### Crystals of three elements: band gaps

Calculated values (vdW-DF-cx, VASP 6.6.1) of the band gaps are listed for 9 crystals of three elements. Structures: relaxed with PBEsol before these calculations. The mean atomic mass follows directly from the formula and was not calculated.

```
crystal	structure	band gap (eV)	mean atomic mass (u)
TiMoTe4	P4/mmm	0.00	109.04
PbSnS2	P4/mmm	0.00	97.51
CdPbS2	P3m1	1.10	95.93
Rb2Pd3S4	Fmmm	1.14	68.72
Cs2ZnCl4	P2_1/m	4.70	67.57
InAgO2	R-3m	0.36	63.67
Si2Ge9C5	Pm	0.00	48.12
NbVN2	P3m1	0.00	42.97
YAl7N8	P4/mmm	0.37	24.36
```

Though Rb2Pd3S4 and Cs2ZnCl4 differ little in mean atomic mass (68.72 u against 67.57 u), their band gaps differ clearly (1.14 eV against 4.70 eV). In this table, mean atomic mass and band gap show no clear relation.